**The band gap, density, volume per atom and effective hole mass of crystals that contain lead**

We calculated the band gap, density, volume per atom and effective hole mass of 11 crystals that contain lead. The calculations used rev-vdW-DF2 and were run in VASP 6.6.1.

```
crystal           band gap (eV)  density (g/cm³)  volume per atom (Å³)  hole mass (mₑ)
PbO (Cmce)                1.690             9.71                  19.1             2.7
CdPb3O4 (P4mm)            1.331             8.61                  19.2             0.9
Pb3P2O8 (R-3m)            3.311             7.64                  13.6             1.8
Ag2PbPI (P3m1)            0.604             7.26                  26.6             0.3
ZrPbCO (P3m1)             0.293             7.15                  19.0             2.1
SnPbTeS (Pmn2_1)          0.301             6.82                  29.5             0.1
CdPbSe2 (R3m)             1.002             6.53                  30.3             0.8
Zn2PbTe3 (P3m1)           0.690             5.88                  33.9             0.4
CdPbCl4 (P2/m)            3.239             4.61                  27.7             1.4
MgPbS2 (R3m)              1.192             4.36                  28.1             0.8
SnPbCl4 (P2/m)            2.152             4.28                  30.2             1.2
```

The density and the volume per atom tend to move in opposite directions. A higher density usually comes with a smaller volume per atom. CdPbSe2 and MgPbS2 break the tendency. With 6.53 g/cm³, CdPbSe2 has a higher density than MgPbS2, which has 4.36 g/cm³. Yet the volume per atom of CdPbSe2, 30.3 Å³, is larger than that of MgPbS2, 28.1 Å³. The higher density of CdPbSe2 comes from its heavier atoms. Their mean mass is 119.4 u, against 73.9 u for MgPbS2. This outweighs the larger volume per atom of CdPbSe2. PbO and Pb3P2O8 form one more exception. The density is higher for PbO (9.71 g/cm³) than for Pb3P2O8 (7.64 g/cm³). The volume per atom, however, is larger for PbO. It is 19.1 Å³, compared with 13.6 Å³ for Pb3P2O8. PbO is denser than Pb3P2O8, although it has the larger volume per atom. Its atoms are heavier on average: 111.6 u against 62.4 u. This explains the difference. Of the crystals in the table, 4 contain oxygen. They average 17.7 Å³ in volume per atom. The remaining crystals average 29.5 Å³. Of all crystals in the table, Zn2PbTe3 has the largest volume per atom and Pb3P2O8 the smallest.